Calculated density, elastic constant C11 and longitudinal speed of sound (method SevenNet-l3i5, code SevenNet 0.13.0) are tabulated for 15 crystals of space group P-6m2.

| crystal | density (g/cm³) | C11 (GPa) | longitudinal speed of sound (km/s) |
|---|---|---|---|
| FeCo2Ni | 9.04 | 540.45 | 8.0 |
| HfVN2 | 10.38 | 415.53 | 6.5 |
| Mo2SiC | 7.57 | 306.97 | 6.3 |
| Nb2WCN2 | 10.18 | 428.40 | 5.9 |
| TiNbCo6 | 8.63 | 280.79 | 5.7 |
| FeCo4Ni3 | 8.93 | 289.66 | 5.7 |
| In2CO | 6.79 | 165.30 | 5.0 |
| La2HS2F | 5.25 | 158.08 | 4.9 |
| Sr2NiCuP2 | 4.85 | 133.34 | 4.9 |
| In2CdGeO6 | 6.25 | 189.17 | 4.8 |
| Zn2PCl | 3.83 | 66.91 | 4.3 |
| Sr2NiCuAs2 | 5.57 | 112.37 | 4.2 |
| AgAu2Pd | 14.49 | 179.70 | 3.6 |
| RbIn6Ni4 | 7.55 | 78.44 | 3.3 |
| AgAu2Sb | 12.79 | 92.60 | 2.8 |

The longitudinal speed of sound ranges from 2.8 km/s for AgAu2Sb to 8.0 km/s for FeCo2Ni. A higher longitudinal speed of sound mostly goes with a higher elastic constant C11. Sr2NiCuP2 has a higher longitudinal speed of sound than AgAu2Pd, 4.9 km/s against 3.6 km/s, but a lower elastic constant C11, 133.34 GPa against 179.70 GPa. This runs against the trend. Splitting the table into the 3 crystals that contain cobalt and the rest gives mean longitudinal speeds of sound of 6.5 km/s and 4.7 km/s.